Calculated band gap and lattice parameter a for crystals of space group Ibam

For this table I ran VASP 6.6.1 with PBE+D3 on 7 crystals of space group Ibam and took their band gap and lattice parameter a from the output.

```
crystal	band gap (eV)	a (Å)
BeCl2	6.5	5.308
SiSe2	1.6	5.822
SnSe2	1.1	6.154
Sr2CdP2	1.0	7.071
GeSe2	0.8	6.066
Sr2ZnP2	0.8	6.455
Sr2HgP2	0.4	7.035
```

I get the largest lattice parameter a for Sr2CdP2 (7.071 Å) and the smallest lattice parameter a for BeCl2 (5.308 Å). I see a general trend: a larger band gap usually comes with a smaller lattice parameter a.

One case that goes against this is Sr2CdP2 and GeSe2: Sr2CdP2 has the larger band gap of the two (1.0 eV against 0.8 eV), yet its lattice parameter a of 7.071 Å is larger than the 6.066 Å of GeSe2. The lattice parameter a goes up with each heavier member of the group: SiSe2 5.822 Å, GeSe2 6.066 Å, SnSe2 6.154 Å. Keep in mind that PBE+D3 usually gives band gaps smaller than the measured values.